Each row holds one of 10 crystals of three elements, with its longitudinal speed of sound, Debye temperature and minimum direct gap as calculated by PBE in the unnamed plane-wave code.

| crystal | longitudinal speed of sound (km/s) | elastic Debye temperature (K) | minimum direct gap (eV) |
|---|---|---|---|
| KBiTe2 (R-3m) | 2.82 | 159 | 1.23 |
| Ti2GeO6 (C2) | 3.49 | 296 | 3.77 |
| TaRuSb (half-Heusler) | 4.89 | 308 | 1.84 |
| AlIn2P3 (P3m1) | 5.36 | 342 | 1.01 |
| Ga2AsP (P-4m2) | 5.32 | 371 | 0.81 |
| GaInN2 (R-3m) | 5.71 | 404 | 0.53 |
| YInO3 (R32) | 6.08 | 429 | 2.72 |
| Al2AsP (C2) | 6.65 | 448 | 1.51 |
| GaInN2 (P-4m2) | 6.11 | 463 | 0.19 |
| Sc4GaN5 (C2/m) | 8.80 | 766 | 1.30 |

The longitudinal speed of sound ranges from 2.82 km/s for KBiTe2 to 8.80 km/s for Sc4GaN5. The longitudinal speed of sound and the Debye temperature tend to rise together: a higher longitudinal speed of sound usually comes with a higher Debye temperature.

AlIn2P3 and Ga2AsP run against this tendency: AlIn2P3 has the higher longitudinal speed of sound (5.36 km/s against 5.32 km/s), yet its Debye temperature is lower (342 K against 371 K). For the 3 crystals that contain nitrogen, the longitudinal speed of sound averages 6.87 km/s, compared with 4.94 km/s for the rest.